Table of band gap and effective electron mass for crystals that contain aluminium

Using GPAW 26.7.0, the band gap and effective electron mass of the 6 crystals that contain aluminium collected in this table were computed with PBE+D3(BJ). The mean atomic mass is not a calculated result but follows directly from the chemical formula.

```
crystal                    mean atomic mass (u)  band gap (eV)  electron mass (mₑ)
LaAlO3 (cubic perovskite)                    43           3.52               0.560
Al2AsP (R3m)                                 40           1.35               0.321
AlIn2As2P (Cm)                               73           0.68               0.055
AlGa4In3Se8 (P3m1)                           80           0.64               0.104
Al4Sb2AsP (Cm)                               57           0.50               0.138
AlBBiAs (R3m)                                80           0.33               0.045
```

Crystals with a larger effective electron mass tend to have a larger band gap as well. This does not hold for Al4Sb2AsP compared with AlIn2As2P. With a larger effective electron mass, 0.138 mₑ versus 0.055 mₑ, Al4Sb2AsP nonetheless has a smaller band gap, 0.50 eV versus 0.68 eV. The smallest band gap is found for AlBBiAs (0.33 eV), the largest band gap for LaAlO3 (3.52 eV).